**Calculated volume per atom and minimum direct gap of crystals of three elements**

Below are 13 crystals of three elements. For each one, Quantum ESPRESSO 7.5 calculations at the PBEsol+D3(BJ) level give the volume per atom and minimum direct gap shown.

```
crystal          structure  volume per atom (Å³)  minimum direct gap (eV)
BPO4                   I-4                  10.4                     7.71
AlBN2                 P3m1                   8.1                     5.11
AlBN2                P-6m2                  11.6                     2.24
Na3ClO               Pm-3m                  17.2                     2.23
GaAlP2                P3m1                  19.8                     1.66
GaAlP2               P-4m2                  19.8                     1.49
SrGeO3    cubic perovskite                  10.8                     1.26
GaAlAs2              P-4m2                  22.2                     1.15
ZnCdTe2              P-4m2                  29.8                     0.97
InCuO2                R-3m                  13.3                     0.86
ZnCdSe2              P-4m2                  24.3                     0.80
GaAlSb2              P-4m2                  27.9                     0.63
Cd4Te3Se              Pmm2                  31.6                     0.52
```

Cd4Te3Se has the largest volume per atom in the table, 31.6 Å³, and AlBN2 (P3m1) has the smallest, 8.1 Å³. The volume per atom and the minimum direct gap mostly move in opposite directions: where the volume per atom is larger, the minimum direct gap is usually smaller.

Na3ClO does not fit this tendency: its volume per atom is larger than that of SrGeO3 (17.2 Å³ against 10.8 Å³), yet its minimum direct gap is larger, 2.23 eV against 1.26 eV. Another exception appears for GaAlP2 (P3m1) and InCuO2. The volume per atom of GaAlP2 (P3m1) is larger than that of InCuO2, at 19.8 Å³ versus 13.3 Å³, but GaAlP2 (P3m1) has a larger minimum direct gap: 1.66 eV compared with 0.86 eV. Split the table into the 3 crystals that contain cadmium and the rest. The mean volume per atom is 28.6 Å³ in the first group and 16.1 Å³ in the second. Take the series GaAlP2 (P-4m2) 19.8 Å³, GaAlAs2 22.2 Å³, GaAlSb2 27.9 Å³: one element moves down its group, and the volume per atom goes up at every step.